**Density of states near the Fermi level and work function for films with (101) faces**

Calculated values of density of states near the Fermi level and work function are reported here for 12 films with (101) faces. They were obtained with VASP at the LDA level. Structural relaxation had been carried out with r2SCAN before the present calculations.

| crystal | crystal structure | film | DOS within 0.2 eV of the Fermi level (states/eV per atom) | work function (eV) |
|---|---|---|---|---|
| Th2Al(101) | I4/mcm | 13.5 Å | 1.2 | 3.45 |
| Zr2Fe(101) | I4/mcm | 4.2 Å | 1.3 | 3.80 |
| Zr2Rh(101) | I4/mcm | 10.5 Å | 1.3 | 3.97 |
| Cr2In(101) | I4/mmm | 8.6 Å | 0.8 | 3.99 |
| Nb2Ni(101) | I4/mcm | 11.4 Å | 1.2 | 4.38 |
| KNi2Se2(101) | I4/mmm | 11.1 Å | 1.1 | 4.48 |
| Mg2TaPt3(101) | P4/mmm | 11.1 Å | 0.5 | 4.51 |
| NiMo2(101) | I4/mcm | 7.4 Å | 1.1 | 4.85 |
| NbRh(101) | P4/mmm | 9.1 Å | 1.0 | 4.86 |
| MnPt(101) | P4/mmm | 8.9 Å | 0.6 | 5.03 |
| IrO2(101) | rutile | 7.7 Å | 0.6 | 5.61 |
| CuO(101) | P4_2/mmc | 15.1 Å | 0.6 | 5.79 |

The density of states near the Fermi level and the work function are inversely correlated in this set: a higher density of states near the Fermi level is mostly accompanied by a smaller work function. NiMo2(101) and Cr2In(101) provide a counterexample. The density of states near the Fermi level of NiMo2(101) is higher (1.1 states/eV per atom against 0.8 states/eV per atom), but the work function of NiMo2(101) is larger (4.85 eV against 3.99 eV). Zr2Rh(101) and Th2Al(101) also run counter to the trend: although the density of states near the Fermi level of Zr2Rh(101) is higher (1.3 states/eV per atom compared with 1.2 states/eV per atom), its work function, at 3.97 eV, is larger than that of Th2Al(101), at 3.45 eV. CuO(101) shows the largest work function of all entries, 5.79 eV. At the other end of the range lies Th2Al(101), with 3.45 eV.